## Calculated surface energy and ionisation energy, films with (110) faces that contain tellurium

The table lists surface energy and ionisation energy for 7 films with (110) faces that contain tellurium. We compute all values with LDA in VASP 6.6.1.

| crystal | crystal structure | film | surface energy (J/m²) | ionisation energy (eV) |
|---|---|---|---|---|
| AgInTe2(110) | I-42d | 9.0 Å | 0.4 | 5.3 |
| CaTe(110) | rock salt | 6.7 Å | 0.8 | 4.1 |
| Sb4Te5Se(110) | C2/m | 7.1 Å | 0.4 | 4.9 |
| CdTe(110) | zinc blende | 6.8 Å | 0.4 | 5.4 |
| InCuTe2(110) | I-42d | 8.7 Å | 0.5 | 4.8 |
| ZnTe(110) | zinc blende | 4.2 Å | 0.4 | 5.5 |
| CsSc3Au2Te6(110) | C2/m | 8.0 Å | 0.5 | 5.1 |

The surface energy and the ionisation energy tend to move in opposite directions: a higher surface energy usually comes with a lower ionisation energy. Compare CsSc3Au2Te6(110) with Sb4Te5Se(110): the surface energy of CsSc3Au2Te6(110) is higher (0.5 J/m² against 0.4 J/m²), and still its ionisation energy is higher, at 5.1 eV against 4.9 eV. For the ionisation energy, ZnTe(110) leads the table with 5.5 eV, and CaTe(110) comes last with 4.1 eV.